# Maximum shift of a host atom and defect formation energy for hydrogen interstitials

This table holds maximum shift of a host atom and defect formation energy of 15 hydrogen interstitials, all worked out by calculation in SevenNet 0.13.0 with SevenNet-0.

```
crystal      crystal structure                                                                    defect  max. shift of a host atom (Å)  defect formation energy (eV)
Al3GaO6                     R3                                          H interstitial, cell of 41 atoms                          0.197                         1.673
Y2O3                     P-3m1  H interstitial, +1% biaxial strain in the (0001) plane, cell of 31 atoms                          0.983                         1.143
Ga3BAs4                  P-43m                                          H interstitial, cell of 33 atoms                          0.554                         0.410
Nb3Ge                    Pm-3n                                          H interstitial, cell of 33 atoms                          0.052                        -0.582
MgZn2O3                  I-4m2                                          H interstitial, cell of 31 atoms                          0.601                         1.020
Ni                         fcc                                          H interstitial, cell of 28 atoms                          0.026                        -0.066
ZrN                  NiAs type                                          H interstitial, cell of 37 atoms                          0.117                         0.625
NbO                      Pm-3m                                          H interstitial, cell of 25 atoms                          0.080                         0.535
MgZn5O6                     Cm                                          H interstitial, cell of 25 atoms                          0.648                         1.353
Al                         fcc                                          H interstitial, cell of 28 atoms                          0.214                         0.767
Sr4Au3PtAs4           P6_3/mmc                                          H interstitial, cell of 25 atoms                          0.130                        -0.017
Hf                         hcp                                          H interstitial, cell of 37 atoms                          0.117                        -0.640
Ta2O5                     Cmmm                                          H interstitial, cell of 29 atoms                          0.421                         0.119
Y                          hcp                                          H interstitial, cell of 37 atoms                          0.040                        -1.007
YNbO4                     P2/c                                          H interstitial, cell of 25 atoms                          0.244                         1.061
```

The defect formation energy and the maximum shift of a host atom broadly rise together in this table. One exception: the H interstitial in Al3GaO6 has a higher defect formation energy than the H interstitial in Ga3BAs4, 1.673 eV against 0.410 eV, but a smaller maximum shift of a host atom, 0.197 Å against 0.554 Å. Mean maximum shift of a host atom: 0.453 Å for the 7 crystals that contain oxygen, 0.156 Å for the rest. Only neutral defects are considered. Atoms added or removed are exchanged with the pure elements.